Computed values of substitution energy and distance to the site's neighbours for point defects in crystals that contain boron

The table below lists the substitution energy and distance to the site's neighbours of 12 point defects in crystals that contain boron, as calculated with PBE in VASP 6.6.1.

| crystal | crystal structure | defect | substitution energy (eV) | mean distance to neighbours (Å) |
|---|---|---|---|---|
| YB2C2 | P4/mbm | N-doped, cell of 30 atoms | 3.4 | 1.538 |
| MoB2 | P6_3/mmc | C-doped, cell of 48 atoms | 2.4 | 1.698 |
| BPO4 | I-4 | Si-doped, cell of 30 atoms | 1.2 | 1.626 |
| B4PN3 | Cm | C-doped, cell of 32 atoms | 1.0 | 1.635 |
| Y2BBr2N | – | P-doped, sheet, cell of 24 atoms | 0.9 | 1.879 |
| LaB4C2 | Amm2 | Ce-doped, cell of 28 atoms | 0.3 | 2.982 |
| GaInBAs3 | P3m1 | Sn-doped, cell of 24 atoms | 0.0 | 2.491 |
| B4P3N | P-43m | O-doped, cell of 32 atoms | -0.1 | 1.886 |
| CaB6 | Pm-3m | Sr-doped, cell of 56 atoms | -0.3 | 3.062 |
| Ni23B6 | Fm-3m | Pt-doped, cell of 29 atoms | -0.3 | 2.474 |
| AlB4Sb5 | R3m | P-doped, cell of 30 atoms | -0.6 | 2.045 |
| ScBSe3 | I-4m2 | Ge-doped, −1.5% biaxial strain in the (001) plane, cell of 25 atoms | -1.1 | 2.485 |

A tendency can be seen in the table: where the distance to the site's neighbours is larger, the substitution energy is usually lower. An exception to this is found in Ce-doped LaB4C2 and P-doped AlB4Sb5. The distance to the site's neighbours of Ce-doped LaB4C2 is larger (2.982 Å against 2.045 Å), yet its substitution energy is higher, at 0.3 eV compared with -0.6 eV. Of the crystals listed, Sr-doped CaB6 has the largest distance to the site's neighbours (3.062 Å), while N-doped YB2C2 has the smallest distance to the site's neighbours (1.538 Å). Neutral defects are considered, and the energies are referred to the pure elements as the source and sink of atoms.